The values in this table are band gap, lattice parameter c, volume per atom and lattice parameter b for 11 crystals of space group P2/c that contain oxygen, calculated in VASP at the PBE level.

\begin{tabular}{lrrrr}
\hline
crystal & band gap (eV) & c (Å) & volume per atom (Å³) & b (Å) \\
\hline
Na3SbO4 & 2.1 & 5.5161 & 12.75 & 6.677 \\
HfWO4 & 0.0 & 5.0557 & 11.94 & 5.773 \\
ZnTeO4 & 0.6 & 5.1203 & 11.72 & 5.767 \\
LuTaO4 & 4.3 & 5.2485 & 12.58 & 5.755 \\
WMoO4 & 0.0 & 4.7678 & 11.12 & 5.719 \\
ZnSeO4 & 0.4 & 4.8508 & 10.59 & 5.625 \\
TaAlO4 & 3.6 & 4.9301 & 10.34 & 5.516 \\
ZrGeO4 & 3.3 & 5.7342 & 12.70 & 5.502 \\
LuNbO4 & 3.4 & 5.2543 & 11.89 & 5.391 \\
ZnSnO3 & 0.0 & 5.5307 & 11.71 & 5.309 \\
SiGeO4 & 2.9 & 4.6733 & 8.69 & 5.248 \\
\hline
\end{tabular}

I could not see any consistent connection between the band gaps and the lattice parameters b in this set. Splitting the table helps here: the 3 crystals that contain zinc average 0.3 eV in band gap, the others 2.5 eV.